This page collects the calculated maximum shift of a host atom and defect formation energy of 8 hydrogen interstitials, obtained with PET-OMat-S in UPET 0.3.1.

| crystal | crystal structure | defect | max. shift of a host atom (Å) | defect formation energy (eV) |
|---|---|---|---|---|
| K6Si2O7 | P2_1/c | H interstitial, cell of 31 atoms | 0.33 | 1.484 |
| SnSiO4 | C222_1 | H interstitial, cell of 25 atoms | 0.61 | 0.446 |
| Nb3Pt | Pm-3n | H interstitial, cell of 33 atoms | 0.12 | 0.238 |
| Ag5Pb2O6 | P-31m | H interstitial, cell of 27 atoms | 0.70 | -0.409 |
| Al6GaBN8 | P-42m | H interstitial, cell of 33 atoms | 0.56 | 0.717 |
| Si7C | P-43m | H interstitial, cell of 33 atoms | 1.57 | 0.244 |
| Pd3PtGe4 | Pm | H interstitial, cell of 33 atoms | 0.20 | 0.932 |
| LaZn2 | cubic Laves | H interstitial, cell of 25 atoms | 0.18 | 0.089 |

No clear trend connects maximum shift of a host atom with defect formation energy in this table. Averaged over the 3 crystals that contain silicon, the maximum shift of a host atom is 0.84 Å. For the others it is 0.35 Å. The H interstitial in Si7C has the largest maximum shift of a host atom in the table, 1.57 Å, and the H interstitial in Nb3Pt the smallest maximum shift of a host atom, 0.12 Å.